## Computed maximum zone-centre phonon frequency without LO shift, transverse speed of sound and elastic constant C12: crystals of space group P4/mmm

For this exercise we took 9 crystals of space group P4/mmm and calculated their maximum zone-centre phonon frequency without LO shift, transverse speed of sound and elastic constant C12 with MACE-MPA-0+D3(BJ), using MACE. The results are in the table. We should add that not every crystal in this list is known to be makeable. Calculations like ours do not show this, and some of the crystals exist only on paper.

```
crystal     max. phonon at Γ, no LO shift (cm⁻¹)  transverse speed of sound (km/s)  C12 (GPa)
Ba2HfTiO6                                 716.82                               3.8       97.3
BaCaSn2O6                                 773.96                               3.7       89.3
BaSr2Hf3O9                                822.63                               3.6       84.2
Ba2YTaO6                                  789.33                               3.4       99.9
Sr2InSbO6                                 733.12                               3.3       64.4
BaSrSO                                    227.50                               2.6       48.5
BaSrSeO                                   187.50                               2.4       42.1
BaSrTeO                                   181.14                               2.4       33.6
Yb2SO                                     321.15                               2.2      103.1
```

Looking down the transverse speed of sound column, we found the largest value for Ba2HfTiO6 (3.8 km/s) and the smallest for Yb2SO (2.2 km/s). When we sorted the crystals by transverse speed of sound, the maximum zone-centre phonon frequency without LO shift mostly rose along with it: where the transverse speed of sound was higher, the maximum zone-centre phonon frequency without LO shift was usually higher too. The trend did not hold for every pair. Ba2HfTiO6 had the higher transverse speed of sound (3.8 km/s against 3.4 km/s), yet its maximum zone-centre phonon frequency without LO shift (716.82 cm⁻¹) was lower than that of Ba2YTaO6 (789.33 cm⁻¹).